Mean nearest-neighbour distance and density across crystals that contain titanium

Here we have 10 crystals that contain titanium. For each one, the mean nearest-neighbour distance and density were calculated with LDA in CP2K 2026.2.

| crystal | structure | mean nearest-neighbour distance (Å) | density (g/cm³) |
|---|---|---|---|
| ZrTiN2O | I4mm | 1.91 | 3.96 |
| CaTiO3 | cubic perovskite | 2.06 | 4.08 |
| Zr2TiO6 | P-3m1 | 2.09 | 6.02 |
| TiSnC2 | R-3m | 2.21 | 7.06 |
| Ti2InC | P6_3/mmc | 2.31 | 6.48 |
| TiSnS4 | Pc | 2.44 | 4.42 |
| NaTiS2 | R-3m | 2.51 | 3.31 |
| TiAlCu2 | Heusler | 2.55 | 6.54 |
| TiAl | P2/m | 2.68 | 4.05 |
| ZrTiTe4 | C2/m | 2.77 | 6.65 |

ZrTiTe4 has the largest mean nearest-neighbour distance here, 2.77 Å. ZrTiN2O has the smallest, 1.91 Å. Put the density next to the mean nearest-neighbour distance. No clear pattern shows up in this set. Compare CaTiO3 and TiAl. Their density is nearly the same, 4.08 g/cm³ and 4.05 g/cm³. Their mean nearest-neighbour distance is clearly different, 2.06 Å and 2.68 Å.